# Calculated minimum direct gap, electron affinity and ionisation energy for films that contain silicon

Each row of the table is one of 9 films that contain silicon, and the columns give the minimum direct gap, electron affinity and ionisation energy. All values come from calculations with MS2, run in GPAW. The crystal structures had been relaxed with PBEsol before these calculations were made.

```
crystal          crystal structure              film  minimum direct gap (eV)  electron affinity (eV)  ionisation energy (eV)
Cs2SiF6(110)                 Fm-3m             6.3 Å                     7.00                     1.0                    8.05
SiC(10-10)                wurtzite  13.3 Å, H-capped                     3.36                     2.2                    5.20
SiGe3(11-20)                  P3m1   5.9 Å, H-capped                     2.64                     2.9                    5.28
Si3Ge(11-20)                   R3m   5.8 Å, H-capped                     1.95                     3.2                    5.13
SiGe(11-20)                   R-3m   7.9 Å, H-capped                     1.58                     3.3                    4.89
SiO2(100)                   rutile            10.5 Å                     5.26                     3.6                    8.85
Si2GeC(11-20)                 P3m1             6.8 Å                     0.66                     4.3                    4.59
Si4GeC(11-20)                 P3m1             3.6 Å                     1.02                     4.4                    5.11
CsRbSiI5Br(010)               Imm2            15.9 Å                     0.77                     5.1                    5.83
```

Looking at the minimum direct gap and the electron affinity side by side, one tends to fall as the other rises. Compare SiO2(100) with SiGe3(11-20). Although SiO2(100) has the larger minimum direct gap (5.26 eV, against 2.64 eV for SiGe3(11-20)), its electron affinity of 3.6 eV is larger than the 2.9 eV of SiGe3(11-20). Averaged over the 5 crystals that contain germanium, the minimum direct gap is 1.57 eV. For the remaining crystals the mean is 4.10 eV.